# Fermi velocity and density of states near the Fermi level of crystals of four elements

The following table contains calculated values of the Fermi velocity and density of states near the Fermi level for 12 crystals of four elements. The calculations were carried out in SIESTA 5.4.2 with WC. Relaxation of the crystal structures had been carried out with r2SCAN in advance. The mean atomic mass is included for reference. It is obtained from the formula, not from the calculations.

| crystal | mean Fermi velocity (×10⁵ m/s) | DOS within 0.2 eV of the Fermi level (states/eV per atom) | mean atomic mass (u) |
|---|---|---|---|
| LaLuBiSb (R3m) | 6.16 | 0.17 | 161 |
| LaLuBiAs (R3m) | 5.82 | 0.18 | 149 |
| LaLuBiP (R3m) | 5.56 | 0.22 | 138 |
| HfWSiC (R3m) | 3.57 | 0.31 | 101 |
| ZrMoCN (R3m) | 4.85 | 0.39 | 53 |
| TiMoCN (R3m) | 5.24 | 0.39 | 42 |
| NbVCN (R3m) | 4.55 | 0.43 | 42 |
| TaNbSiC (R3m) | 4.96 | 0.66 | 78 |
| ZrTaSiC (R3m) | 3.75 | 0.69 | 78 |
| TaVSiC (R3m) | 3.47 | 0.90 | 68 |
| NbVSiN (R3m) | 2.98 | 0.94 | 46 |
| MnFeNiPt (P4mm) | 2.22 | 1.27 | 91 |

The Fermi velocity ranges from 2.22 ×10⁵ m/s for MnFeNiPt to 6.16 ×10⁵ m/s for LaLuBiSb. As a rule, the crystals with the higher density of states near the Fermi level are those with the lower Fermi velocity.

An exception is found in TaNbSiC and HfWSiC: TaNbSiC has the higher density of states near the Fermi level of the two (0.66 states/eV per atom against 0.31 states/eV per atom), yet its Fermi velocity is higher than that of HfWSiC (4.96 ×10⁵ m/s against 3.57 ×10⁵ m/s). Along LaLuBiP 5.56 ×10⁵ m/s, LaLuBiAs 5.82 ×10⁵ m/s, LaLuBiSb 6.16 ×10⁵ m/s, where only one element moves down its group, each step is accompanied by a rise in the Fermi velocity.

Whether each of these crystals can actually be made is not established by such calculations. Some are known only on paper.